# Table of calculated gap between filled and empty levels and maximum atomic spin moment: point defects in crystals that contain oxygen

The table lists the gap between filled and empty levels and maximum atomic spin moment of 7 point defects in crystals that contain oxygen, calculated with HISS in the unnamed code. All calculations use structures relaxed beforehand with r2SCAN.

```
crystal	crystal structure	defect	gap between filled and empty levels (eV)	max. spin moment of an atom (μB)
NiMoO4	P2/c	Fe-doped, cell of 24 atoms	1.81	3.497
CoMoTeO6	–	Mo vacancy, sheet, cell of 35 atoms	3.91	2.740
Ba2LaRuO6	P-1	Co-doped, cell of 40 atoms	1.99	2.105
PbTiO3	P4mm	Re-doped, cell of 40 atoms	1.45	1.664
TiO2	rutile	6.25% Br	1.22	0.670
SrO2	Cmcm	K-doped, cell of 36 atoms	1.07	0.362
TiAl2O5	Cmcm	Cd-doped, cell of 48 atoms	1.29	0.290
```

The table shows a tendency for the gap between filled and empty levels to increase along with the maximum atomic spin moment. Fe-doped NiMoO4 departs from this tendency: its maximum atomic spin moment is larger than that of the Mo vacancy in CoMoTeO6 (3.497 μB against 2.740 μB), yet its gap between filled and empty levels is smaller (1.81 eV against 3.91 eV). Averaged over the 3 crystals that contain titanium, the gap between filled and empty levels is 1.32 eV, compared with 2.20 eV for the rest.